Calculations with PBEsol in VASP give the mean nearest-neighbour distance and Young's modulus for the 20 crystals of space group P1 in the table below.

```
crystal        mean nearest-neighbour distance (Å)  Young's modulus (GPa)
Al3In2BN6                                     1.81                    275
ZrHf2SnO8                                     2.04                    230
YAl2Ga2InN6                                   1.95                    200
ZrTiSi2N4O2                                   1.72                    127
Ta2SbAsO8                                     1.91                    127
TiGe3N4O2                                     1.80                    118
BPSO3                                         1.56                    116
Be2SiSnSbAs3                                  2.33                    109
Ti2SiGeN4O2                                   1.75                    108
Be2SiSnSb2As2                                 2.36                    101
Be2SiSnSb3As                                  2.39                     93
BPS3O                                         1.72                     84
Te5Se                                         2.80                     54
Al2GaInSe6                                    2.40                     46
SiGeSnO6                                      1.71                     44
Ba2SeS3                                       2.50                     36
Ba2Se3S                                       2.64                     35
In4Te3S3                                      2.54                     32
TiSiGeSnO8                                    1.72                     26
GeO2                                          1.75                     24
```

The mean nearest-neighbour distance and the Young's modulus do not appear to be related in any clear way here. The Young's modulus is highest for Al3In2BN6, at 275 GPa, and lowest for GeO2, at 24 GPa.